The following table contains lattice parameter a, elastic constant C44 and Poisson's ratio for 9 crystals with the cubic Laves structure. The values were calculated with VASP 6.6.1 at the PBE level.

```
crystal  a (Å)  C44 (GPa)  Poisson's ratio
InPt2    7.634         50            0.407
KPb2     9.615          8            0.365
CsHg2    9.773          3            0.359
MgW2     7.600         79            0.329
CaPd2    7.741         46            0.323
CaPt2    7.712         69            0.308
CaNi2    7.202         49            0.298
HfZn2    7.347         58            0.281
SrAl2    8.292         39            0.190
```

The highest elastic constant C44 in the table is found for MgW2 (79 GPa), the lowest for CsHg2 (3 GPa). The elastic constant C44 is mostly lower where the lattice parameter a is larger. An exception is formed by CaPt2 and CaNi2: the lattice parameter a of CaPt2 (7.712 Å) is larger than that of CaNi2 (7.202 Å), yet its elastic constant C44 (69 GPa) is higher than that of CaNi2 (49 GPa). The elastic constant C44 does not follow a single direction down the group in the series CaNi2 49 GPa, CaPd2 46 GPa, CaPt2 69 GPa, where all other elements are kept the same.